The table lists the band gap and effective hole mass of 9 crystals that contain nitrogen, calculated with SCAN in VASP 6.6.1. The structures were relaxed beforehand with PBE, a different method. The mean atomic mass follows from the formula alone and was not calculated.

```
crystal	structure	band gap (eV)	mean atomic mass (u)	hole mass (mₑ)
AlFeN2O8	C2	1.399	19.90	2.67
LiZnN	P-43m	1.079	28.78	0.42
YAl3PN3	Cm	1.631	30.36	0.42
ZnSiN2	P3m1	0.940	30.37	0.67
ZnSiN2	Pna2_1	3.639	30.37	1.18
YScAlN3	C2/m	0.785	33.81	0.42
Sc3Al3In2N8	Cm	2.269	34.84	0.51
Y3Sc3AlN7	R3m	0.536	37.62	0.40
ScInAsN	P3m1	0.372	62.18	0.22
```

AlFeN2O8 tops the table in effective hole mass with 2.67 mₑ, while ScInAsN is at the bottom with 0.22 mₑ. In most cases, a crystal with a larger effective hole mass also has a larger band gap.

Compare ZnSiN2 (P3m1) and YAl3PN3: the effective hole mass of ZnSiN2 (P3m1) is larger (0.67 mₑ against 0.42 mₑ), but its band gap is smaller (0.940 eV against 1.631 eV). AlFeN2O8 and Sc3Al3In2N8 are another exception: AlFeN2O8 has the larger effective hole mass (2.67 mₑ against 0.51 mₑ), but its band gap is smaller (1.399 eV against 2.269 eV). Of the crystals, 4 contain scandium. Their mean effective hole mass is 0.39 mₑ, against 1.07 mₑ for the others.